### Calculated values of mean nearest-neighbour distance and formation energy across crystals of space group Pm

The table below lists the mean nearest-neighbour distance and formation energy of 11 crystals of space group Pm, calculated with LDA in VASP.

```
crystal      mean nearest-neighbour distance (Å)  formation energy (eV/atom)
Ta3VSe10                                   2.416                     −0.3505
MgZn2CdO4                                  1.970                     −1.8907
AlGaSbAs                                   2.490                     −0.2164
GaIn5As3P3                                 2.496                     −0.2192
Ni4SiGe3                                   2.289                     −0.4413
In4SbAs2P                                  2.599                     −0.1554
AlIn5Sb6                                   2.749                     −0.0848
GaIn5As6                                   2.551                     −0.2125
Cu3Ag3Sn2                                  2.707                      0.0325
Cu3Ag2PdSn2                                2.689                     −0.0884
Zr3TaSi4                                   2.544                     −0.8791
```

The largest mean nearest-neighbour distance in the table belongs to AlIn5Sb6, at 2.749 Å, and the smallest to MgZn2CdO4, at 1.970 Å. There is a broad tendency for a higher formation energy to go with a larger mean nearest-neighbour distance. For Ta3VSe10 and Zr3TaSi4 the pattern is reversed: Ta3VSe10 has the higher formation energy (−0.3505 eV/atom vs −0.8791 eV/atom) but the smaller mean nearest-neighbour distance (2.416 Å vs 2.544 Å).